**Values of maximum zone-centre phonon frequency without LO shift, density and mean nearest-neighbour distance in crystals of space group Pm-3m**

We computed the maximum zone-centre phonon frequency without LO shift, density and mean nearest-neighbour distance of 8 crystals of space group Pm-3m at the PBEsol level in GPAW, and the table gathers the values. The mean atomic mass in the table is not a calculated quantity. It follows directly from the chemical formula.

| crystal | max. phonon at Γ, no LO shift (cm⁻¹) | density (g/cm³) | mean nearest-neighbour distance (Å) | mean atomic mass (u) |
|---|---|---|---|---|
| Lu3InP | 422.1 | 8.75 | 2.72 | 134.1 |
| Ba3GeTe4 | 126.3 | 5.31 | 3.39 | 124.4 |
| Sn4SeS3 | 107.8 | 5.55 | 2.90 | 81.2 |
| Ca3BiAs | 307.8 | 4.12 | 2.96 | 80.8 |
| Y3InC | 310.1 | 5.69 | 2.63 | 78.7 |
| ZnNi3C | 646.1 | 8.15 | 2.02 | 50.7 |
| Sc3GaC | 490.0 | 4.12 | 2.40 | 43.3 |
| Mn3AlC | 763.2 | 6.33 | 2.04 | 40.8 |

Mn3AlC has the highest maximum zone-centre phonon frequency without LO shift in the table, at 763.2 cm⁻¹, and Sn4SeS3 has the lowest maximum zone-centre phonon frequency without LO shift, at 107.8 cm⁻¹. The maximum zone-centre phonon frequency without LO shift and the mean nearest-neighbour distance largely run against each other here: a higher maximum zone-centre phonon frequency without LO shift usually comes with a smaller mean nearest-neighbour distance. Compare Lu3InP and Y3InC. Lu3InP has the higher maximum zone-centre phonon frequency without LO shift, 422.1 cm⁻¹ against 310.1 cm⁻¹, yet the mean nearest-neighbour distance of Lu3InP, at 2.72 Å, is larger than the 2.63 Å of Y3InC. The mean maximum zone-centre phonon frequency without LO shift is 552.4 cm⁻¹ among the 4 entries that contain carbon and 241.0 cm⁻¹ among those that do not.